## Summary of minimum direct gap and lattice parameter c for crystals of the NiAs type

The table below lists the minimum direct gap and lattice parameter c of 8 crystals of the NiAs type, calculated at the PBEsol level with VASP.

```
crystal  minimum direct gap (eV)  c (Å)
BN                          5.28   4.00
LiBr                        4.98   6.34
LiI                         4.37   6.85
MgO                         4.30   5.11
BeSe                        2.39   5.50
MgSe                        2.37   6.39
CaTe                        1.78   7.56
GaN                         1.71   5.04
```

The minimum direct gap shows no clear dependence on the lattice parameter c in these results. At the top of the range for lattice parameter c is CaTe, with 7.56 Å. At the bottom is BN, with 4.00 Å.